Lattice parameter a, density and maximum zone-centre phonon frequency without LO shift of crystals of the CsCl type

We calculated the lattice parameter a, density and maximum zone-centre phonon frequency without LO shift of 6 crystals of the CsCl type with TPSS, using VASP 6.6.1, and collected the results in the table. Mean atomic masses were taken from the formulas, not from the calculations.

| crystal | a (Å) | mean atomic mass (u) | density (g/cm³) | max. phonon at Γ, no LO shift (cm⁻¹) |
|---|---|---|---|---|
| CdAg | 3.34 | 110.14 | 9.8 | 139.51 |
| NiGe | 2.94 | 65.66 | 8.6 | 160.04 |
| ScRu | 3.19 | 73.01 | 7.5 | 223.93 |
| ScAg | 3.41 | 76.41 | 6.4 | 171.35 |
| MgAg | 3.31 | 66.09 | 6.0 | 209.40 |
| AlNi | 2.87 | 42.84 | 6.0 | 309.74 |

Where the lattice parameter a is larger, the mean atomic mass is usually higher too. An exception is ScAg: its lattice parameter a is larger than that of CdAg (3.41 Å against 3.34 Å), yet its mean atomic mass is lower (76.41 u against 110.14 u). Take the 3 crystals that contain silver. Their mean lattice parameter a is 3.35 Å, against 3.00 Å for the others.